Using GPAW 26.7.0, I obtained the density of states near the Fermi level and surface energy of 9 films that contain gallium at the PBE level. These calculated values are listed in the table.

| crystal | crystal structure | film | DOS within 0.2 eV of the Fermi level (states/eV per atom) | surface energy (J/m²) |
|---|---|---|---|---|
| GaSb(100) | I-4m2 | 13.9 Å | 0.445 | 0.332 |
| CaAl2GaAs(11-20) | P3m1 | 6.3 Å | 0.411 | 0.657 |
| BaZn2Ga2(100) | P4/nmm | 9.0 Å | 0.675 | 0.717 |
| ScGa(110) | CsCl type | 4.7 Å | 1.043 | 1.164 |
| ZrGa2(010) | Cmmm | 19.5 Å | 0.371 | 1.185 |
| ZrGa3(100) | I4/mmm | 8.0 Å | 0.356 | 1.283 |
| TiGa6W(010) | C2/m | 7.6 Å | 0.628 | 1.293 |
| Ga5Mo2(100) | P4/mbm | 4.6 Å | 0.464 | 1.317 |
| GaMoSi(0001) | P3_212 | 11.0 Å | 0.682 | 1.958 |

- In this set, the density of states near the Fermi level is highest for ScGa(110) and lowest for ZrGa3(100), at 1.043 states/eV per atom and 0.356 states/eV per atom respectively.
- Knowing the surface energy of a crystal here gives no clear indication of its density of states near the Fermi level.
- A similar surface energy does not imply a similar density of states near the Fermi level here. The surface energy of ScGa(110) is 1.164 J/m² and that of ZrGa2(010) is 1.185 J/m², but their densities of states near the Fermi level are 1.043 states/eV per atom and 0.371 states/eV per atom.